The table lists 10 films with (110) faces with their ionisation energy, electron affinity and minimum direct gap. All values were calculated with PBE in CP2K 2026.2. Relaxation of the structures was done earlier, with PBEsol.

| crystal | crystal structure | film | ionisation energy (eV) | electron affinity (eV) | minimum direct gap (eV) |
|---|---|---|---|---|---|
| LiF(110) | rock salt | 15.6 Å | 7.322 | 0.98 | 6.35 |
| Ta2O5(110) | Cmmm | 7.4 Å | 6.615 | 3.85 | 3.50 |
| HgS(110) | zinc blende | 4.2 Å | 5.529 | 4.25 | 1.28 |
| BP(110) | zinc blende | 20.8 Å | 5.454 | 5.06 | 1.46 |
| InP(110) | zinc blende | 6.2 Å | 5.209 | 4.61 | 1.09 |
| AlSb(110) | zinc blende | 4.4 Å | 5.125 | 3.74 | 1.57 |
| SrCaPBr(110) | P4/mmm | 6.1 Å | 3.603 | 2.35 | 1.25 |
| YSc3InN5(110) | I4mm | 6.9 Å | 3.526 | 2.63 | 0.89 |
| LaH3(110) | Fm-3m | 7.8 Å | 2.693 | 2.03 | 0.67 |
| K4NiPtH4(110) | P4/mmm | 5.7 Å | 2.143 | 1.81 | 0.36 |

In general, a higher ionisation energy goes with a larger minimum direct gap. HgS(110) and AlSb(110) break the tendency. With 5.529 eV, HgS(110) has a higher ionisation energy than AlSb(110), which has 5.125 eV. Yet the minimum direct gap of HgS(110), 1.28 eV, is smaller than that of AlSb(110), 1.57 eV.